Density of states near the Fermi level and work function of films that contain phosphorus

This table covers 13 films that contain phosphorus and gives density of states near the Fermi level and work function for each. The values come from PBE calculations run in VASP 6.6.1. All crystal structures had been relaxed with PBEsol before these calculations.

| crystal | crystal structure | film | DOS within 0.2 eV of the Fermi level (states/eV per atom) | work function (eV) |
|---|---|---|---|---|
| GeP3(10-11) | R-3m | 15.4 Å | 0.207 | 4.403 |
| Al5As3P2(11-20) | – | 9 Å, P at the surface | 0.281 | 5.173 |
| MoP4(001) | C2/c | 8.1 Å | 0.370 | 4.788 |
| TaNbAsP(100) | Imm2 | 11.8 Å | 0.452 | 4.686 |
| SrCo2P2(101) | I4/mmm | 7.1 Å | 0.532 | 4.152 |
| In2AsP(11-20) | R-3m | 9.8 Å | 0.547 | 4.513 |
| Ta2AsP(11-20) | P-6m2 | 10.0 Å | 0.549 | 4.190 |
| NiMoP2(11-20) | P6_3/mmc | 8.3 Å | 0.565 | 4.669 |
| In3SbP2(100) | – | 8 Å, P at the surface | 0.639 | 4.415 |
| Mn3P2Te(100) | – | 8 Å, Te at the surface | 0.714 | 4.407 |
| RuP(100) | – | 8 Å, P at the surface | 0.792 | 4.903 |
| VP(10-10) | NiAs type | 8.0 Å | 0.912 | 4.769 |
| MoP(11-20) | WC type | 8.0 Å | 0.927 | 4.501 |

The density of states near the Fermi level does not follow the work function in any clear way.